Palladium vacancies and their density of states near the Fermi level, maximum shift of a host atom and defect formation energy

Listed here are 10 palladium vacancies together with their density of states near the Fermi level, maximum shift of a host atom and defect formation energy, each value having been calculated at the r2SCAN level in the unnamed code.

```
crystal	crystal structure	defect	DOS within 0.4 eV of the Fermi level (states/eV per atom)	max. shift of a host atom (Å)	defect formation energy (eV)
PdSe2	Pa-3	Pd vacancy, cell of 23 atoms	0.6	0.07	0.71
TlPd3	I4/mmm	Pd vacancy (site 1 of 3), cell of 31 atoms	0.4	0.09	0.98
ThPd3	P6_3/mmc	Pd vacancy (site 1 of 2), cell of 31 atoms	0.3	0.13	1.88
TiPd5Si	P4/mmm	Pd vacancy (11-fold site), cell of 27 atoms	0.5	0.08	2.17
CoNi9Pd2	P4/mmm	Pd vacancy, cell of 47 atoms	1.1	0.08	1.71
Pd4Mo	R-3m	Pd vacancy (next to 12 Pd), cell of 34 atoms	1.1	0.04	1.39
NbCuPd6	P4/mmm	Pd vacancy (next to 4 Nb and 8 Pd), cell of 31 atoms	0.7	0.07	1.65
PdPt2	I4/mmm	Pd vacancy, cell of 26 atoms	1.4	0.07	1.08
PdTe2	CdI2 type	Pd vacancy, cell of 26 atoms	0.4	0.26	0.60
ScPd7As2	I4/mmm	Pd vacancy (10-fold site), cell of 29 atoms	0.4	0.08	0.71
```

A higher density of states near the Fermi level is usually accompanied by a smaller maximum shift of a host atom in this table. Not every crystal fits. The Pd vacancy in CoNi9Pd2 has a higher density of states near the Fermi level than the Pd vacancy in PdSe2 (1.1 states/eV per atom against 0.6 states/eV per atom), but a larger maximum shift of a host atom (0.08 Å against 0.07 Å).

The energies listed refer to neutral defects and to exchange of atoms with the pure elements.